## Surface energy and mean nearest-neighbour distance across films with (11-20) faces

What the table holds is the surface energy and mean nearest-neighbour distance of 14 films with (11-20) faces, and every value comes from a PET-OMat-S+D3(BJ) calculation run in UPET 0.3.1.

```json
[
  {"crystal": "CdS(11-20)", "crystal structure": "wurtzite", "film": "8.4 Å", "surface energy (J/m²)": 0.51, "mean nearest-neighbour distance (Å)": 2.4945},
  {"crystal": "GaP(11-20)", "crystal structure": "wurtzite", "film": "7.7 Å", "surface energy (J/m²)": 0.93, "mean nearest-neighbour distance (Å)": 2.3343},
  {"crystal": "Mg3HgTe2S2(11-20)", "crystal structure": "P3m1", "film": "10.8 Å", "surface energy (J/m²)": 0.37, "mean nearest-neighbour distance (Å)": 2.5217},
  {"crystal": "ZnS(11-20)", "crystal structure": "wurtzite", "film": "7.7 Å", "surface energy (J/m²)": 0.62, "mean nearest-neighbour distance (Å)": 2.2817},
  {"crystal": "Al2AsP(11-20)", "crystal structure": "R3m", "film": "7.9 Å", "surface energy (J/m²)": 1.03, "mean nearest-neighbour distance (Å)": 2.3610},
  {"crystal": "TiSiC2(11-20)", "crystal structure": "P6_3mc", "film": "4.9 Å", "surface energy (J/m²)": 2.35, "mean nearest-neighbour distance (Å)": 1.8717},
  {"crystal": "LiGdSe2(11-20)", "crystal structure": "R-3m", "film": "4.1 Å", "surface energy (J/m²)": 0.83, "mean nearest-neighbour distance (Å)": 2.5539},
  {"crystal": "RbKCl2(11-20)", "crystal structure": "R-3m", "film": "11.3 Å", "surface energy (J/m²)": 0.34, "mean nearest-neighbour distance (Å)": 3.1279},
  {"crystal": "LuY2Ni3Sb3(11-20)", "crystal structure": "P3m1", "film": "4.5 Å", "surface energy (J/m²)": 1.54, "mean nearest-neighbour distance (Å)": 2.5350},
  {"crystal": "NaSbTe2(11-20)", "crystal structure": "R-3m", "film": "8.7 Å", "surface energy (J/m²)": 0.46, "mean nearest-neighbour distance (Å)": 2.9129},
  {"crystal": "Zr2Pt2SiGe(11-20)", "crystal structure": "R3m", "film": "4.4 Å", "surface energy (J/m²)": 2.17, "mean nearest-neighbour distance (Å)": 2.5080},
  {"crystal": "Al2GaN3(11-20)", "crystal structure": "P3m1", "film": "6.2 Å", "surface energy (J/m²)": 2.50, "mean nearest-neighbour distance (Å)": 1.8398},
  {"crystal": "Ga2In3As5(11-20)", "crystal structure": "R3m", "film": "6.3 Å", "surface energy (J/m²)": 0.69, "mean nearest-neighbour distance (Å)": 2.5370},
  {"crystal": "LaGdO3(11-20)", "crystal structure": "P3m1", "film": "7.6 Å", "surface energy (J/m²)": 1.34, "mean nearest-neighbour distance (Å)": 2.2473}
]
```

Nothing in the table has a surface energy above that of Al2GaN3(11-20), 2.50 J/m², or below that of RbKCl2(11-20), 0.34 J/m². Most of the time, the crystal with the larger mean nearest-neighbour distance is the one with the lower surface energy.

Take LuY2Ni3Sb3(11-20) and ZnS(11-20), though. The mean nearest-neighbour distance of LuY2Ni3Sb3(11-20) is larger, 2.5350 Å to 2.2817 Å, but its surface energy, at 1.54 J/m², is higher than the 0.62 J/m² of ZnS(11-20). On average, the 3 crystals that contain sulfur come to a surface energy of 0.50 J/m², while the remaining crystals average 1.29 J/m².